**Computed values of density, volume per atom and formation energy for crystals of space group P3m1 that contain nitrogen**

In the following table I have gathered the density, volume per atom and formation energy of 13 crystals of space group P3m1 that contain nitrogen, which were obtained from PBEsol calculations carried out in Quantum ESPRESSO. While the other values come from the calculations, the mean atomic mass is fixed by the formula of each crystal.

| crystal | density (g/cm³) | mean atomic mass (u) | volume per atom (Å³) | formation energy (eV/atom) |
|---|---|---|---|---|
| B4AsN3 | 4.46 | 20.0 | 7.5 | -0.43 |
| Al7InN8 | 3.92 | 26.0 | 11.0 | -1.27 |
| AlInB2N4 | 4.95 | 27.4 | 9.2 | -0.48 |
| Al5InP2N4 | 3.68 | 30.6 | 13.8 | -0.80 |
| AlGa5PN5 | 5.30 | 39.7 | 12.5 | -0.57 |
| GaB2SbN2 | 5.73 | 40.2 | 11.6 | 0.26 |
| ZnGeN2 | 5.99 | 41.5 | 11.5 | -0.13 |
| GaBAsN | 5.55 | 42.4 | 12.7 | -0.30 |
| CrMo7N8 | 9.04 | 52.2 | 9.6 | -0.64 |
| AlIn5N6 | 6.51 | 57.1 | 14.6 | -0.22 |
| HfCrN2 | 8.72 | 64.6 | 12.3 | -0.96 |
| VWCN | 11.41 | 65.2 | 9.5 | -0.49 |
| HfTi2W3N6 | 12.55 | 75.8 | 10.0 | -1.04 |

At 14.6 Å³, the volume per atom of AlIn5N6 is the largest in the table, whereas B4AsN3 has the smallest volume per atom, with 7.5 Å³. There is no clear link between the volume per atom and the mean atomic mass in the data collected here. With a volume per atom of 12.5 Å³, AlGa5PN5 is very close to HfCrN2 at 12.3 Å³, yet the mean atomic mass of AlGa5PN5 is 39.7 u compared with 64.6 u for HfCrN2.